### Table of volume per atom and density for crystals that contain boron

Calculations with PBE in the unnamed code supplied the volume per atom and density of the 16 crystals that contain boron shown in the table. Unlike the other columns, the mean atomic mass derives from the formula rather than from the calculations.

```
crystal,structure,volume per atom (Å³),mean atomic mass (u),density (g/cm³)
Ru4B,C2/m,12.2,83.02,11.275
PdRu2B4,Immm,9.6,50.26,8.700
Re3B2,P-3m1,12.2,116.05,15.814
Nb3B,Im-3m,16.9,72.38,7.125
Si3B4,P-43m,16.2,18.21,1.864
Al3BN2,I-4m2,11.9,19.96,2.795
BC2,P4_2/mmc,7.8,11.61,2.484
Al3BSb2,Cmmm,21.6,55.88,4.290
AlOsB,I4mm,11.6,76.01,10.881
HfSi2B4,Pmmm,11.0,39.70,5.987
BP,Pbcn,13.8,20.89,2.514
Nb3B5,P-6m2,10.1,41.60,6.812
Sr3BBi,Pm-3m,33.6,96.53,4.766
AlB2H2,Cmmm,7.5,10.12,2.233
Zr4B,P6/mmm,32.0,75.14,3.904
CaB6,Pmmm,12.4,14.99,2.005
```

On the whole, the density increases with the mean atomic mass, though the trend admits exceptions. One departure from the trend concerns Sr3BBi and PdRu2B4. The mean atomic mass is 96.53 u for Sr3BBi and 50.26 u for PdRu2B4, while the density is 4.766 g/cm³ and 8.700 g/cm³ respectively, so the density of Sr3BBi is lower. Although its atoms are heavier, Sr3BBi is the less dense of the two because they take up more room, with a volume per atom of 33.6 Å³ against 9.6 Å³ for PdRu2B4. Zr4B is a further exception when compared with Nb3B5. Its mean atomic mass is higher, 75.14 u versus 41.60 u, but its density is lower, 3.904 g/cm³ versus 6.812 g/cm³. Zr4B is less dense than Nb3B5 despite its heavier atoms. Each atom occupies more space, 32.0 Å³ compared with 10.1 Å³, and this accounts for the difference.